The table lists the band gap and density of 6 crystals of space group Imm2 that contain oxygen, as calculated with PBE+D3(BJ) in VASP. No calculation is involved in the mean atomic mass, which is fixed by the formula.

```
crystal   band gap (eV)  density (g/cm³)  mean atomic mass (u)
VBrClO            0.000              3.9                 45.57
P2CO5             0.000              2.7                 19.24
Cd3Sn5O8          0.264              6.4                 66.17
As2CO5            0.669              4.3                 30.23
Sb2CO5            1.082              5.3                 41.94
Cd3Pb5O8          1.344              8.2                 93.83
```

The band gap increases steadily down the group in the series P2CO5 0.000 eV, As2CO5 0.669 eV, Sb2CO5 1.082 eV, in which only one element is varied. Where the band gap is larger, the density is usually higher too. One exception is given by As2CO5 and Cd3Sn5O8, with values of band gap of 0.669 eV and 0.264 eV and values of density of 4.3 g/cm³ and 6.4 g/cm³. Here the crystal with the larger band gap, As2CO5, has the lower density.